Sheets that contain chlorine: electron affinity and band gap

This entry recorded the electron affinity and band gap of 9 sheets that contain chlorine. All values were calculated at the HSE06 level with the unnamed plane-wave code. Before these calculations, all structures had been relaxed using PBEsol.

| crystal | electron affinity (eV) | band gap (eV) |
|---|---|---|
| CdNiCl4 | 3.943 | 4.4 |
| MgNiCl4 | 3.936 | 4.4 |
| InClO | 4.466 | 4.3 |
| NiHgCl4 | 4.357 | 3.8 |
| CrClO | 4.082 | 3.5 |
| PdPtCl4 | 4.588 | 2.8 |
| PdPtBr2Cl2 | 4.492 | 2.6 |
| Pd2Pt2Br7Cl | 4.419 | 2.5 |
| CuCl2 | 5.419 | 2.5 |

Crystals with a larger electron affinity tended to have a smaller band gap. Not every crystal followed this tendency. PdPtCl4, with an electron affinity of 4.588 eV, had a larger electron affinity than Pd2Pt2Br7Cl (4.419 eV), yet its band gap of 2.8 eV was larger than the 2.5 eV of Pd2Pt2Br7Cl. The tendency did not hold for InClO and CrClO either. Of the two, InClO had the larger electron affinity (4.466 eV, against 4.082 eV for CrClO), and yet the band gap of InClO, 4.3 eV, was larger than the 3.5 eV of CrClO. Of the crystals listed, CuCl2 had the largest electron affinity, 5.419 eV, and MgNiCl4 had the smallest electron affinity, 3.936 eV. InClO and PdPtBr2Cl2 had nearly the same electron affinity, 4.466 eV and 4.492 eV, but clearly different values of band gap, 4.3 eV and 2.6 eV. Taken separately, the 3 crystals that contain nickel averaged 4.079 eV in electron affinity, while the others averaged 4.578 eV.